Table of calculated maximum gap near the Fermi level and maximum atomic spin moment for point defects in crystals that contain oxygen

We calculated the maximum gap near the Fermi level and maximum atomic spin moment of 18 point defects in crystals that contain oxygen using PBE as implemented in VASP 6.6.1, and the results are collected in the following table.

| crystal | crystal structure | defect | max. gap near the Fermi level (eV) | max. spin moment of an atom (μB) |
|---|---|---|---|---|
| BPO4 | I-4 | Sn-doped, cell of 30 atoms | 4.28 | 0.14 |
| YScB2O6 | R-3 | B vacancy, cell of 39 atoms | 3.69 | 0.50 |
| LuYSi2O7 | C2 | 14.3% N | 3.37 | 0.51 |
| Mg2SiO4 | spinel | Ag-doped, cell of 56 atoms | 3.23 | 0.38 |
| Li2MgPbP2O8 | P-3 | 12.5% N | 2.91 | 0.55 |
| RbClO3 | R3m | Cl vacancy, cell of 34 atoms | 2.80 | 0.34 |
| SnO2 | – | 14.3% In, sheet | 2.56 | 0.11 |
| Mg3Zn2O5 | R-3m | Mg vacancy (site 2 of 2), cell of 39 atoms | 2.55 | 0.23 |
| LaYNb2O8 | C2 | Nb vacancy (site 1 of 2), cell of 23 atoms | 2.50 | 0.81 |
| Al2O3 | R3m | 16.7% N, −2% biaxial strain in the (0001) plane | 2.49 | 0.63 |
| YAlO3 | P3m1 | 8.33% N | 1.74 | 0.48 |
| Ga3InO6 | Cm | Ga vacancy (site 3 of 3), cell of 29 atoms | 1.39 | 0.62 |
| ZnBeO2 | I-42d | Au-doped, cell of 32 atoms | 1.36 | 0.33 |
| TaNbAl2N4O2 | P1 | 12.5% C | 1.33 | 0.33 |
| AlInO3 | Imma | 8.33% N | 0.90 | 0.54 |
| SrTi2PbO6 | Pmm2 | 16.7% N | 0.85 | 0.49 |
| ZnSnO3 | R-3 | 25% Cu | 0.48 | 0.62 |
| ZnRh2O4 | spinel | Rh vacancy, cell of 55 atoms | 0.40 | 0.10 |

No systematic connection between the maximum gap near the Fermi level and the maximum atomic spin moment is apparent in these data. Although the Mg vacancy in Mg3Zn2O5 and the Nb vacancy in LaYNb2O8 have nearly the same maximum gap near the Fermi level (2.55 eV and 2.50 eV), their maximum atomic spin moments differ clearly, at 0.23 μB and 0.81 μB. Averaged over the 4 crystals that contain zinc, the maximum gap near the Fermi level is 1.20 eV, compared with 2.43 eV for the others.